The table lists maximum atomic spin moment and formation energy for 14 crystals that contain oxygen, calculated with PBE in GPAW 26.7.0. The mean atomic mass is not a calculated result. It follows from the formula.

| crystal | structure | max. spin moment of an atom (μB) | formation energy (eV/atom) | mean atomic mass (u) |
|---|---|---|---|---|
| HfTi2VO8 | P422 | 1.0 | -2.7837 | 37.8 |
| HfNbV2O8 | C2/m | 1.4 | -2.6355 | 41.8 |
| HfV3O8 | Cmmm | 1.0 | -2.5362 | 38.3 |
| Sr2VSbO6 | Pm | 0.7 | -2.2668 | 44.4 |
| CsMo2O6 | Fd-3m | 0.4 | -1.9950 | 46.8 |
| MgMnO2 | R-3m | 4.3 | -1.8995 | 27.8 |
| Ba2CrNiO6 | P4/mmm | 0.8 | -1.8768 | 48.1 |
| Ba2RuSnO6 | C2/m | 1.4 | -1.8174 | 59.0 |
| BaSrRu2O6 | P4/mmm | 1.3 | -1.7382 | 52.3 |
| CaFe2O4 | P-1 | 2.7 | -1.6928 | 30.8 |
| MnO2 | P4_2nm | 2.5 | -1.6276 | 29.0 |
| TiMnCd2O6 | P4/mmm | 2.6 | -1.6133 | 42.4 |
| Mn4CdO8 | C2/m | 3.6 | -1.5151 | 35.4 |
| Fe2CoO4 | spinel | 2.2 | -1.0487 | 33.5 |

Maximum atomic spin moment: maximum 4.3 μB (MgMnO2), minimum 0.4 μB (CsMo2O6). As a tendency, maximum atomic spin moment is smaller in crystals whose mean atomic mass is higher. Ba2RuSnO6 and Sr2VSbO6 depart from this. The mean atomic mass of Ba2RuSnO6 is higher (59.0 u against 44.4 u), but its maximum atomic spin moment is larger (1.4 μB against 0.7 μB). Crystals that contain manganese (4 of them) average 3.2 μB in maximum atomic spin moment. The remaining crystals average 1.3 μB.